Computed values for crystals of four elements: minimum direct gaps

The table below gives the minimum direct gaps of 10 crystals of four elements, calculated with r2SCAN in GPAW 26.7.0. The structures used had previously been relaxed with PBEsol. The mean atomic mass requires no calculation, being determined by the formula.

| crystal | mean atomic mass (u) | minimum direct gap (eV) |
|---|---|---|
| YScInN3 (Cmmm) | 48 | 1.0 |
| CaLiGaP2 (I-4m2) | 36 | 1.1 |
| BaTiSO2 (P4/mmm) | 50 | 1.2 |
| NaSbTeSe (R3m) | 88 | 1.5 |
| Zn2Pb2SeS3 (P3m1) | 90 | 1.7 |
| Li2MoSnO6 (R3) | 32 | 2.6 |
| KGaSnO4 (P6_3) | 42 | 3.0 |
| BaLiTeF (P4/nmm) | 73 | 3.1 |
| HfTiPb2O6 (Amm2) | 74 | 3.1 |
| LaTaGe2O8 (I-4m2) | 49 | 3.7 |

In this table the minimum direct gap and the mean atomic mass show no clear relation. Of the crystals listed, 5 contain oxygen. Their mean minimum direct gap is 2.7 eV, compared with 1.7 eV for the others.